Table: gap between filled and empty levels and maximum shift of a host atom for oxygen interstitials

For this entry we calculated the gap between filled and empty levels and maximum shift of a host atom of 10 oxygen interstitials, using PBE as implemented in VASP 6.6.1.

```
crystal	crystal structure	defect	gap between filled and empty levels (eV)	max. shift of a host atom (Å)
LiTaO3	R-3	O interstitial, cell of 41 atoms	3.88	0.826
Mg2SiGeO6	Cm	O interstitial, cell of 31 atoms	3.28	0.751
NaNiO2	C2/m	O interstitial, cell of 37 atoms	0.00	0.390
YScTa2O8	P2	O interstitial, cell of 25 atoms	3.70	0.500
Al3Ga2Sb5	R3m	O interstitial, cell of 31 atoms	0.00	0.679
NaH	I4/mmm	O interstitial, +1% biaxial strain in the (001) plane, cell of 33 atoms	3.70	0.991
ScAlN2	R-3m	O interstitial, cell of 29 atoms	1.21	0.478
Si3GeO8	C2	O interstitial, cell of 25 atoms	3.85	0.828
InN	wurtzite	O interstitial, cell of 37 atoms	0.00	0.552
Si	Ia-3	O interstitial, cell of 33 atoms	0.00	0.410
```

Averaged over the 5 crystals that contain oxygen, the gap between filled and empty levels is 2.94 eV, compared with 0.98 eV for the remaining ones. Where the gap between filled and empty levels is larger, the maximum shift of a host atom is usually larger too. Take the O interstitial in ScAlN2 (gap between filled and empty levels 1.21 eV, maximum shift of a host atom 0.478 Å) and the O interstitial in Al3Ga2Sb5 (gap between filled and empty levels 0.00 eV, maximum shift of a host atom 0.679 Å). The first has the larger gap between filled and empty levels, but its maximum shift of a host atom is smaller, which goes against the trend.